### Results for crystals that contain calcium: minimum optical phonon frequency and band gap

Here are 8 crystals that contain calcium. For each one we give the minimum optical phonon frequency and band gap, calculated with PBE in VASP.

| crystal | structure | min. optical phonon at Γ (cm⁻¹) | band gap (eV) |
|---|---|---|---|
| CaZn2N2 | P-3m1 | 147 | 0.6 |
| Sr3CaF8 | Pm-3m | 82 | 6.7 |
| CaY2Se4 | spinel | 46 | 2.2 |
| CaC2 | I4/mmm | 214 | 1.4 |
| CaBi2O4 | Cmcm | −97 | 1.1 |
| Ca3Ag3SbP2 | P-6 | 61 | 0.0 |
| CaInAu2 | Heusler | 54 | 0.0 |
| Ca2PbP2 | P-4m2 | 79 | 0.3 |

Sort the crystals by the band gap, and the minimum optical phonon frequency shows no clear pattern. In the phonon table, watch for negative numbers. Each one stands for an imaginary frequency. If any appear, the structure is not stable in this form.